# Overview of net spin moment per atom and work function in films with (11-20) faces

Each of the 7 films with (11-20) faces in the table was calculated with PBEsol in VASP, and the columns give the resulting net spin moment per atom and work function.

```
crystal          crystal structure                    film  net moment per atom (μB)  work function (eV)
CeYAsN(11-20)                    –   8 Å, Y at the surface                       0.2                3.06
GdY2N3(11-20)                P-3m1                   5.2 Å                       1.2                2.70
Ni3Cu2Ag(11-20)                  –  7 Å, Ag at the surface                       0.2                4.43
TiN(11-20)                 WC type                  10.1 Å                       0.0                3.82
MnSb(11-20)                      –  8 Å, Mn at the surface                       1.6                4.35
Al2Co(11-20)             CdI2 type                   4.1 Å                       0.3                4.24
Ni2Pd(11-20)                 P-3m1                   6.5 Å                       0.6                4.67
```

Sorting by work function gives no clear order in net spin moment per atom. The mean work function is 3.19 eV among the 3 crystals that contain nitrogen and 4.42 eV among the others. The largest work function in the table belongs to Ni2Pd(11-20) (4.67 eV), the smallest to GdY2N3(11-20) (2.70 eV).